Formation energy and density of states near the Fermi level of crystals with the rock-salt structure

For 9 crystals with the rock-salt structure, formation energy and density of states near the Fermi level were calculated with r2SCAN in the unnamed plane-wave code, and the table gives the results.

```
crystal  formation energy (eV/atom)  DOS within 0.2 eV of the Fermi level (states/eV per atom)
LaTe                        −1.8387                                                       0.69
PaN                         −1.7857                                                       0.58
HfC                         −1.1412                                                       0.12
ZrC                         −1.0660                                                       0.13
TiC                         −1.0440                                                       0.13
GaSe                        −0.3894                                                       0.41
AlAs                        −0.2691                                                       0.35
CdAs                         0.0599                                                       0.54
BAs                          0.9224                                                       0.37
```

Of all entries, LaTe has the highest density of states near the Fermi level (0.69 states/eV per atom) and HfC the lowest (0.12 states/eV per atom). Knowing the formation energy of a crystal here says little about its density of states near the Fermi level. The density of states near the Fermi level averages 0.13 states/eV per atom among the 3 crystals that contain carbon and 0.49 states/eV per atom among the rest.